**Calculated minimum direct gap, ionisation energy and electron affinity of sheets that contain zirconium**

The following table summarises the minimum direct gap, ionisation energy and electron affinity obtained so far for 8 sheets that contain zirconium. Every value comes from a calculation with LDA, run in Quantum ESPRESSO. The geometries entering these calculations come from an earlier relaxation with r2SCAN+D3(BJ).

| crystal | form | minimum direct gap (eV) | ionisation energy (eV) | electron affinity (eV) |
|---|---|---|---|---|
| ZrSe3 | 2 layers | 0.511 | 5.5 | 5.2 |
| Zr2Se3S | single layer | 0.561 | 5.9 | 5.5 |
| ZrSn3Se8 | 2 layers | 0.226 | 6.2 | 6.0 |
| ZrS2 | 5 layers | 1.488 | 6.5 | 5.6 |
| ZrHfS4 | 2 layers | 1.016 | 6.6 | 5.5 |
| ZrBrN | 2 layers | 1.755 | 6.6 | 4.9 |
| ZrNCl | 2 layers | 2.073 | 6.8 | 5.0 |
| ZrMo2O8 | 2 layers | 3.263 | 9.1 | 5.9 |

The minimum direct gap ranges from 0.226 eV for ZrSn3Se8 up to 3.263 eV for ZrMo2O8. On the whole, crystals with a larger minimum direct gap also tend to have a higher ionisation energy, although the trend is not without exceptions. The comparison between ZrSe3 and ZrSn3Se8 runs the other way. Although the minimum direct gap of ZrSe3 is larger, at 0.511 eV against 0.226 eV, its ionisation energy is lower, at 5.5 eV against 6.2 eV. On average, the minimum direct gap is 0.433 eV among the 3 crystals that contain selenium, compared with 1.919 eV among the rest of the table.